Calculated minimum optical phonon frequency, density and maximum zone-centre phonon frequency without LO shift for 8 crystals that contain tin (PET-OMAD-S, UPET 0.3.1). Mean atomic mass comes straight from the formula, not from the calculations.

| crystal | structure | min. optical phonon at Γ (cm⁻¹) | density (g/cm³) | max. phonon at Γ, no LO shift (cm⁻¹) | mean atomic mass (u) |
|---|---|---|---|---|---|
| V4Ge5Sn | I-4 | -107 | 6.5 | 319 | 68.56 |
| Si3Sn2C3 | R3m | 29 | 4.9 | 807 | 44.71 |
| Ga2CdSnSb4 | Cm | 31 | 5.7 | 204 | 107.20 |
| AgSn | I4_1/amd | 32 | 9.1 | 133 | 113.29 |
| CuAg11Sn4 | Fmm2 | 46 | 10.1 | 169 | 107.81 |
| PtSnS4 | P2/m | 47 | 6.2 | 360 | 73.67 |
| Mg2Sn | P6_3/mmc | 56 | 4.1 | 241 | 55.77 |
| Si6GeSn | R3m | 76 | 3.4 | 474 | 44.98 |

Most crystals with a higher mean atomic mass have a lower maximum zone-centre phonon frequency without LO shift, but the trend is not strict. Compare PtSnS4 with Mg2Sn: PtSnS4 has the higher mean atomic mass (73.67 u against 55.77 u) but the higher maximum zone-centre phonon frequency without LO shift (360 cm⁻¹ against 241 cm⁻¹). Si3Sn2C3 has the highest maximum zone-centre phonon frequency without LO shift, at 807 cm⁻¹. AgSn has the lowest, at 133 cm⁻¹.

The table gives imaginary frequencies as negative numbers. A structure with such a mode is not stable in this form.